### Comparing crystals that contain oxygen by mean nearest-neighbour distance and maximum atomic spin moment

The table below lists the mean nearest-neighbour distance and maximum atomic spin moment of 11 crystals that contain oxygen, all calculated with TM in VASP.

```
crystal           structure  mean nearest-neighbour distance (Å)  max. spin moment of an atom (μB)
TaRuPb2O6            P4/mmm                                 2.13                               0.8
Sr2VO4               I4/mmm                                 2.10                               0.9
VZnO3                  Cmcm                                 1.83                               1.0
VPb2O4               I4/mmm                                 2.12                               1.0
SrRuO3     cubic perovskite                                 2.14                               1.4
Sr4WMoO8               Cmmm                                 2.13                               1.5
SrMnSeO6               P312                                 1.90                               2.7
SrMnSO6                P312                                 1.79                               2.7
BiFeO3                  R3c                                 2.03                               3.8
SmCuO3     cubic perovskite                                 2.05                               5.0
SmAuO3     cubic perovskite                                 2.21                               5.3
```

No crystal in the table has a maximum atomic spin moment above that of SmAuO3, which comes to 5.3 μB, and none falls below that of TaRuPb2O6, at 0.8 μB. Plotting the mean nearest-neighbour distance against the maximum atomic spin moment for these crystals would give a scatter with no clear trend.